Lattice parameter b, density and volume per atom in crystals of space group P2/c

Calculations with rVV10 in the unnamed code gave the lattice parameter b, density and volume per atom of 6 crystals of space group P2/c. The table shows the results.

| crystal | b (Å) | density (g/cm³) | volume per atom (Å³) |
|---|---|---|---|
| H8C13O | 6.0176 | 1.457 | 9.33 |
| H8C13S | 6.1784 | 1.452 | 10.20 |
| H8SeC13 | 6.1887 | 1.727 | 10.63 |
| TeH8C13 | 6.2476 | 1.947 | 11.31 |
| ZnWO4 | 5.8115 | 7.603 | 11.40 |
| FeClO | 7.7974 | 3.663 | 16.21 |

Crystals with a larger volume per atom mostly have a higher density as well. H8C13S and H8C13O break the pattern. The volume per atom is 10.20 Å³ for H8C13S and 9.33 Å³ for H8C13O. The density is 1.452 g/cm³ for H8C13S and 1.457 g/cm³ for H8C13O, so that of H8C13S is lower. Density is the mean atomic mass divided by the volume per atom. With mass in u and volume in Å³, the quotient times 1.6605 gives g/cm³. The volume per atom of TeH8C13 (11.31 Å³) is close to that of ZnWO4 (11.40 Å³). The density is not. It is 1.947 g/cm³ for TeH8C13 and 7.603 g/cm³ for ZnWO4. In this table, the density of ZnWO4 is the highest, at 7.603 g/cm³. That of H8C13S is the lowest, at 1.452 g/cm³. We can split the table in two. The 3 crystals that contain oxygen average 4.241 g/cm³ in density. The others average 1.709 g/cm³.